Collected here are 13 crystals with the wurtzite structure together with their lattice parameter c and elastic constant C12, as calculated in Quantum ESPRESSO 7.5 with LDA.

```
crystal  c (Å)  C12 (GPa)
CdS       6.65       57.7
AlP       6.30       63.2
AlN       4.95      144.9
HgTe      7.48       41.1
MgTe      7.34       33.0
GaN       5.14      134.3
InP       6.75       52.9
ZnO       5.16      140.1
GaP       6.26       56.1
ZnTe      6.97       42.5
AlSb      7.09       39.2
BP        5.24       66.1
CdTe      7.44       38.7
```

Of the crystals in the table, AlN has the highest elastic constant C12, at 144.9 GPa, while MgTe has the lowest, at 33.0 GPa. On the whole, the lattice parameter c is smaller where the elastic constant C12 is higher, although the rule is not strict. One exception is HgTe, which has a higher elastic constant C12 than MgTe (41.1 GPa against 33.0 GPa) but a larger lattice parameter c (7.48 Å against 7.34 Å). The elastic constant C12 falls step by step along BP 66.1 GPa, AlP 63.2 GPa, GaP 56.1 GPa, InP 52.9 GPa, where one element is replaced by the next one down its group.